## Crystals of three elements: maximum zone-centre phonon frequency without LO shift and minimum optical phonon frequency

Using MACE-MPA-0 in MACE 0.3.16, we obtained the maximum zone-centre phonon frequency without LO shift and minimum optical phonon frequency of 11 crystals of three elements. The table shows them. The mean atomic mass follows directly from the composition. It is not computed.

| crystal | max. phonon at Γ, no LO shift (cm⁻¹) | min. optical phonon at Γ (cm⁻¹) | mean atomic mass (u) |
|---|---|---|---|
| MgZnO2 (R3m) | 515.7 | 118.1 | 30.4 |
| AlCuO2 (R-3m) | 588.0 | -102.0 | 30.6 |
| W3MoO12 (Pmm2) | 972.9 | -83.8 | 52.5 |
| Al4CuAu (Cccm) | 293.5 | 55.1 | 61.4 |
| Cu3BiS4 (P-43m) | 261.3 | 53.5 | 66.0 |
| LaLuS3 (Pnma) | 344.5 | 28.1 | 82.0 |
| GaIn3As4 (R3m) | 233.3 | 36.1 | 89.2 |
| Ta3NiSi4 (Pm) | 441.8 | 79.1 | 89.2 |
| FeCo5Pt6 (Cmmm) | 229.3 | 10.1 | 126.7 |
| HgPb2Se3 (Immm) | 128.2 | -33.8 | 142.0 |
| YGaBi2 (P3m1) | 140.2 | 19.3 | 144.1 |

The mean atomic mass does not follow the minimum optical phonon frequency in any clear way here. The table lists phonon frequencies. A negative value stands for an imaginary frequency. Such a mode shows that the structure is unstable in this form.